# Table of density and mean nearest-neighbour distance for crystals that contain strontium

Using MACE with MACE-MPA-0, I obtained density and mean nearest-neighbour distance for 10 crystals that contain strontium. These are listed in the table.

| crystal | density (g/cm³) | mean nearest-neighbour distance (Å) |
|---|---|---|
| SrRu2PbO6 (Imm2) | 7.75 | 2.115 |
| Sr2Au2AsP (P-6m2) | 7.67 | 2.808 |
| Sr2WO4 (I4/mmm) | 6.76 | 2.156 |
| BaSrTiPbO6 (F-43m) | 6.71 | 2.186 |
| SrCaHfSnO6 (I-4) | 6.45 | 2.167 |
| Sr2TiPbO6 (P4/mmm) | 6.24 | 2.162 |
| Sr2NbPbO6 (P4mm) | 5.86 | 2.175 |
| BaSrTiMnO6 (Pmmm) | 5.66 | 2.133 |
| SrEuTeSe (R3m) | 5.59 | 3.168 |
| Sr2MgB2O6 (C2/m) | 4.06 | 1.675 |

Of all the crystals, SrRu2PbO6 has the highest density, at 7.75 g/cm³, and Sr2MgB2O6 has the lowest, at 4.06 g/cm³. No clear connection between the density and the mean nearest-neighbour distance shows up in these results. BaSrTiMnO6 and SrEuTeSe have nearly the same density (5.66 g/cm³ and 5.59 g/cm³), but clearly different mean nearest-neighbour distances: 2.133 Å and 3.168 Å.